**Calculated bulk modulus, density and mean nearest-neighbour distance of crystals of space group P4/nmm**

For 9 crystals of space group P4/nmm we have calculated the bulk modulus, density and mean nearest-neighbour distance with PBEsol, using VASP 6.6.1, and the results are collected in the following table.

| crystal | bulk modulus (GPa) | density (g/cm³) | mean nearest-neighbour distance (Å) |
|---|---|---|---|
| HfSiTe | 55.57 | 8.833 | 2.7440 |
| CsZnBi | 15.73 | 6.524 | 3.1505 |
| WO3 | 187.59 | 6.907 | 1.8369 |
| ThTeO | 102.37 | 9.882 | 2.6957 |
| NaHgSb | 29.53 | 7.035 | 3.0351 |
| KMgSb | 24.36 | 3.273 | 3.1415 |
| BaMgGa | 26.72 | 4.364 | 3.0714 |
| TaRh | 236.19 | 14.949 | 2.6107 |
| LaGaRu | 66.12 | 7.769 | 2.6863 |

A higher bulk modulus mostly goes together with a smaller mean nearest-neighbour distance in this table, although some crystals depart from this. Exceptions exist, and ThTeO and LaGaRu provide one. Although ThTeO has the higher bulk modulus of the two, 102.37 GPa against 66.12 GPa, its mean nearest-neighbour distance of 2.6957 Å is larger than that of LaGaRu, 2.6863 Å. Of all the crystals in the table, CsZnBi has the largest mean nearest-neighbour distance, 3.1505 Å, and WO3 the smallest, 1.8369 Å.